Crystals that contain oxygen and their shear modulus, minimum optical phonon frequency and transverse speed of sound

So what's in the table: 14 crystals that contain oxygen, with shear modulus, minimum optical phonon frequency and transverse speed of sound for each, worked out using PET-OMat-S in UPET.

```
crystal	shear modulus (GPa)	min. optical phonon at Γ (cm⁻¹)	transverse speed of sound (km/s)
Sr2FeOsO6 (Fm-3m)	77.76	-101	3.4
Ir3RuO8 (Cmmm)	100.91	161	3.1
AlGaRu4O8 (F-43m)	32.45	151	2.2
MoO3 (ReO3 type)	113.44	-319	5.1
Na2HfWO6 (C2)	28.78	92	2.2
ZrHf2MoO8 (P2)	40.61	107	2.5
KSbSO2 (P4mm)	30.76	96	2.8
NaMgVO4 (Cmcm)	41.54	99	3.7
SrRu2PbO6 (Fm-3m)	56.82	-193	2.7
Sr2HfCrO6 (P4/mmm)	92.46	-124	3.8
ScVB2O6 (R-3)	78.66	208	4.7
LaFeAs2O6 (R3m)	16.45	51	2.0
CoWPb2O6 (Fm-3m)	47.84	-122	2.2
Zr3HfO8 (C222)	45.41	119	2.9
```

- The range of transverse speed of sound runs from 2.0 km/s for LaFeAs2O6 up to 5.1 km/s for MoO3.
- Roughly speaking, crystals with a higher transverse speed of sound tend to have a higher shear modulus too.
- It doesn't hold for KSbSO2 compared with CoWPb2O6. Its transverse speed of sound is higher (2.8 km/s against 2.2 km/s), yet its shear modulus, at 30.76 GPa, is lower than that of CoWPb2O6, at 47.84 GPa.

In this table, a negative phonon frequency is how an imaginary frequency gets written down. If you see one, the structure isn't stable in this form. Keep in mind that some of these crystals exist only on paper, and calculations of this kind can't say whether every one of them can be made.